Survey of crystals that contain antimony: net spin moments per atom

Calculations with WC in FLEUR give the net spin moments per atom of the 16 crystals that contain antimony listed below. Before these calculations, all structures were relaxed with a different method, PBEsol. The mean atomic mass in the table follows from the formula alone and needs no calculation.

| crystal | net moment per atom (μB) | mean atomic mass (u) |
|---|---|---|
| Mn2NiPdSb2 (R3m) | 1.34 | 86 |
| MnSb (NiAs type) | 1.42 | 88 |
| MnNiSb (half-Heusler) | 1.33 | 78 |
| CrSb (NiAs type) | 1.30 | 87 |
| ErSb (rock salt) | 1.34 | 145 |
| MnNi2Sb (Heusler) | 0.96 | 74 |
| MnNi2Sb (P6_3/mmc) | 1.03 | 74 |
| Mn2NiAuSb2 (R3m) | 1.47 | 102 |
| Mn2NiCuSb2 (R3m) | 1.42 | 79 |
| YbMn2Sb2 (P-3m1) | 0.00 | 105 |
| MnPtSb (P-43m) | 1.30 | 124 |
| CoSb (P6/mmm) | 0.17 | 90 |
| VMnSb2 (P-3m1) | 1.05 | 87 |
| MnPtSb (half-Heusler) | 1.34 | 124 |
| FeSb (NiAs type) | 0.55 | 89 |
| Fe2SbBr (R-3m) | 1.23 | 78 |

- For these crystals, the mean atomic mass and the net spin moment per atom appear unrelated.
- MnSb and FeSb have nearly the same mean atomic mass, 88 u and 89 u, but clearly different net spin moments per atom: 1.42 μB and 0.55 μB.
- Of all entries, Mn2NiAuSb2 shows the largest net spin moment per atom and YbMn2Sb2 the smallest net spin moment per atom.